Below are 8 crystals of space group Cm that contain sulfur with their formation energy and density. All values were calculated with PET-MAD-S 1.6 using UPET 0.3.1.

```
crystal       formation energy (eV/atom)  density (g/cm³)
Zn4TeS3                           −0.854             4.64
ZnCd2SeS2                         −0.848             4.94
InCd2SbS4Br2                      −0.747             4.61
Cd4TeS3                           −0.734             5.07
Pb6Te3SeS2                        −0.586             7.77
Hg3SeS2                           −0.232             7.55
Hg4TeS3                           −0.194             7.52
Ge5Te4S                           −0.057             5.63
```

On the whole, a higher formation energy goes along with a higher density in this table. Ge5Te4S doesn't follow this tendency: its formation energy is higher than that of Pb6Te3SeS2 (−0.057 eV/atom against −0.586 eV/atom), yet its density is lower (5.63 g/cm³ against 7.77 g/cm³). At 7.77 g/cm³, the density of Pb6Te3SeS2 is the highest density here. The lowest density is that of InCd2SbS4Br2, at 4.61 g/cm³. The 3 crystals that contain cadmium have a mean density of 4.87 g/cm³, the others one of 6.62 g/cm³. Here the density rises steadily as one element moves down its group: Zn4TeS3 4.64 g/cm³, Cd4TeS3 5.07 g/cm³, Hg4TeS3 7.52 g/cm³.